**Calculated density, Fermi velocity and lattice parameter a for crystals with the Heusler structure**

For 7 crystals with the Heusler structure, the table gives the density, Fermi velocity and lattice parameter a as calculated in GPAW 26.7.0 at the PBEsol level.

| crystal | density (g/cm³) | mean Fermi velocity (×10⁵ m/s) | a (Å) |
|---|---|---|---|
| Au2PdSn | 14.589 | 7.695 | 6.557 |
| FeRu2Pb | 12.704 | 3.696 | 6.242 |
| Ta2OsW | 19.009 | 4.884 | 6.359 |
| CoCu2Sn | 9.527 | 3.858 | 5.967 |
| Mg2CdAg | 5.925 | 12.615 | 6.705 |
| Ni2CuMo | 9.669 | 2.019 | 5.751 |
| BeCo2Ge | 8.204 | 2.904 | 5.446 |

The Fermi velocity and the lattice parameter a tend to rise together: a higher Fermi velocity usually comes with a larger lattice parameter a. CoCu2Sn and FeRu2Pb go against this tendency. CoCu2Sn has the higher Fermi velocity (3.858 ×10⁵ m/s against 3.696 ×10⁵ m/s), yet its lattice parameter a is smaller: 5.967 Å against 6.242 Å. Of all entries, Mg2CdAg has the largest lattice parameter a (6.705 Å) and BeCo2Ge the smallest lattice parameter a (5.446 Å).